# Computed Fermi velocity, Young's modulus, transverse speed of sound and elastic constant C44 of crystals of two elements

The table below lists Fermi velocity, Young's modulus, transverse speed of sound and elastic constant C44 for 7 crystals of two elements. These are calculated values, obtained with PBEsol using Quantum ESPRESSO.

| crystal | mean Fermi velocity (×10⁵ m/s) | Young's modulus (GPa) | transverse speed of sound (km/s) | C44 (GPa) |
|---|---|---|---|---|
| VRh (P4/mmm) | 4.5 | 286.95 | 3.356 | 136 |
| VZn3 (Cu3Au type) | 3.8 | 193.64 | 3.140 | 101 |
| SnN (rock salt) | 8.1 | 129.58 | 2.480 | 49 |
| CuO (rock salt) | 4.8 | 115.36 | 2.378 | 49 |
| CuW (P4/nmm) | 4.0 | 199.32 | 2.219 | 52 |
| MgAu3 (Cu3Au type) | 10.3 | 83.45 | 1.405 | 40 |
| MgTl (CsCl type) | 13.2 | 16.98 | 0.862 | 10 |

Looking at the Fermi velocity, the range runs from 3.8 ×10⁵ m/s for VZn3 up to 13.2 ×10⁵ m/s for MgTl. On the whole, the Fermi velocity goes down as the elastic constant C44 goes up: where the elastic constant C44 is higher, the Fermi velocity is usually lower. An example that does not fit is VRh against VZn3: 136 GPa against 101 GPa in elastic constant C44, but 4.5 ×10⁵ m/s against 3.8 ×10⁵ m/s in Fermi velocity, so the Fermi velocity of VRh is higher.